Calculated values: maximum shift of a host atom and outward shift of the neighbours of point defects in crystals that contain antimony

For 7 point defects in crystals that contain antimony, the maximum shift of a host atom and outward shift of the neighbours given below were calculated with PBE using VASP.

```
crystal     crystal structure                                                      defect  max. shift of a host atom (Å)  mean outward shift of neighbours (Å)
La2CuAgSb4              P-4m2           Ag-on-Sb antisite (site 2 of 3), cell of 32 atoms                            0.1                                −0.017
PbBiSbO6                 P312                                 O vacancy, cell of 26 atoms                            0.5                                 0.091
AlGaIn2Sb4              P-4m2                         Sb-on-Ga antisite, cell of 32 atoms                            0.2                                 0.222
AlGa3Sb4                   Pm           Al-on-Ga antisite (site 2 of 6), cell of 32 atoms                            0.0                                 0.004
AlGa2SbAs2                 Cm           As-on-Al antisite (site 1 of 2), cell of 36 atoms                            0.2                                 0.118
Ga3In2Sb5                 R3m                  Ga vacancy (site 2 of 3), cell of 29 atoms                            0.8                                −0.331
InNi4Sb                 P-6m2  Ni vacancy (next to 2 In, 6 Ni and 3 Sb), cell of 35 atoms                            0.1                                −0.037
```

Knowing the maximum shift of a host atom of one of these crystals gives little indication of its outward shift of the neighbours. The 3 crystals that contain aluminium have a mean outward shift of the neighbours of 0.115 Å. For the others, the mean is −0.074 Å. The outward shift of the neighbours ranges from −0.331 Å for the Ga vacancy in Ga3In2Sb5 to 0.222 Å for the Sb-on-Ga antisite in AlGaIn2Sb4.